**Computed minimum direct gap and lattice parameter a of crystals of space group P6_3mc**

I ran r2SCAN calculations in the unnamed code for 7 crystals of space group P6_3mc, and the table gives their minimum direct gap and lattice parameter a.

| crystal | minimum direct gap (eV) | a (Å) |
|---|---|---|
| SiC | 3.78 | 3.078 |
| ZnO | 1.15 | 3.222 |
| GeC | 3.51 | 3.225 |
| ZnS | 2.74 | 3.808 |
| SiGe | 0.99 | 3.912 |
| ZnSe | 1.88 | 4.005 |
| SiSn | 0.60 | 4.247 |

The largest lattice parameter a in the table belongs to SiSn (4.247 Å), the smallest to SiC (3.078 Å). The minimum direct gap and the lattice parameter a tend to move in opposite directions in this set. An exception to this is ZnS. Its minimum direct gap (2.74 eV) is larger than that of ZnO (1.15 eV), yet its lattice parameter a (3.808 Å) is larger than the 3.222 Å of ZnO. Along ZnO 3.222 Å, ZnS 3.808 Å, ZnSe 4.005 Å, where one element moves down its group, the lattice parameter a rises step by step.